# Fermi velocity and density of states near the Fermi level of crystals of space group Pmm2

Below are 8 crystals of space group Pmm2 with their Fermi velocity and density of states near the Fermi level. All values were calculated in the unnamed code at the PBE level.

```
crystal,mean Fermi velocity (×10⁵ m/s),DOS within 0.2 eV of the Fermi level (states/eV per atom)
MnCuAuPt,7.5,0.27
LiInTeO,4.5,0.26
CoNiSn2,3.0,0.57
ZrNbCN,3.0,0.78
NiCuAuPt,2.6,1.03
CuAuPtRu,2.5,1.09
ScTi2V,2.0,1.27
MnCo2Ni,1.9,1.47
```

The Fermi velocity broadly runs against the density of states near the Fermi level: a higher density of states near the Fermi level usually comes with a lower Fermi velocity. MnCuAuPt goes against this: its density of states near the Fermi level is higher than that of LiInTeO (0.27 states/eV per atom against 0.26 states/eV per atom), yet its Fermi velocity of 7.5 ×10⁵ m/s is higher than the 4.5 ×10⁵ m/s of LiInTeO. Range of Fermi velocity: from 1.9 ×10⁵ m/s for MnCo2Ni up to 7.5 ×10⁵ m/s for MnCuAuPt.